# Computed density of states near the Fermi level, lattice parameter a and formation energy for crystals of space group I-4m2 that contain nickel

The density of states near the Fermi level, lattice parameter a and formation energy shown here for 8 crystals of space group I-4m2 that contain nickel were not measured but calculated, with r2SCAN as implemented in VASP.

| crystal | DOS within 0.2 eV of the Fermi level (states/eV per atom) | a (Å) | formation energy (eV/atom) |
|---|---|---|---|
| HfCoNiSi2 | 0.7 | 3.6879 | -0.717 |
| NiCu2Ag | 0.4 | 3.7092 | 0.162 |
| NbAl2Ni | 0.8 | 3.7848 | -0.281 |
| ZrNiRuSi2 | 0.4 | 3.8174 | -0.826 |
| CoNi2Ru3Si3 | 1.0 | 3.8706 | 0.023 |
| CoNi2Pd3Si3 | 0.6 | 3.9259 | -0.089 |
| CoNi2Pt3Si3 | 0.7 | 3.9465 | -0.145 |
| SrMnNiAs2 | 0.5 | 4.0220 | -0.792 |

The lattice parameter a was largest for SrMnNiAs2, at 4.0220 Å, and smallest for HfCoNiSi2, at 3.6879 Å. Ordering the crystals by formation energy did not bring their lattice parameter a into any evident pattern.